We have now calculated the maximum atomic spin moment and work function for 8 films that contain rhodium, using AM05 in SIESTA, and the results are collected in the table. Before these calculations, we relaxed all structures with PBEsol.

| crystal | film | max. spin moment of an atom (μB) | work function (eV) |
|---|---|---|---|
| CsKRhF6(10-10) | 10 Å, Cs at the surface | 0.642 | 4.16 |
| AlCoRh2(100) | 8 Å, Al at the surface | 1.600 | 4.71 |
| CoNiRh2(100) | 8 Å, Ni at the surface | 1.812 | 4.98 |
| CoRh2Ru(100) | 8 Å, Ru at the surface | 1.336 | 5.15 |
| K2RhF6(10-10) | 10 Å, K at the surface | 0.644 | 5.06 |
| KNaRhF6(10-10) | 10 Å, Na at the surface | 0.641 | 5.96 |
| RbKRhF6(10-10) | 10 Å, Rb at the surface | 0.644 | 4.63 |
| CoRh(100) | 8 Å, Co at the surface | 1.857 | 4.94 |

- Knowing the work function of a crystal in this table tells us little about its maximum atomic spin moment.
- If we take only the 4 crystals that contain potassium, their mean maximum atomic spin moment is 0.643 μB, while the rest of the table averages 1.651 μB.
- None of the other crystals reaches the maximum atomic spin moment of CoRh(100), which is 1.857 μB, and none goes below that of KNaRhF6(10-10), which is 0.641 μB.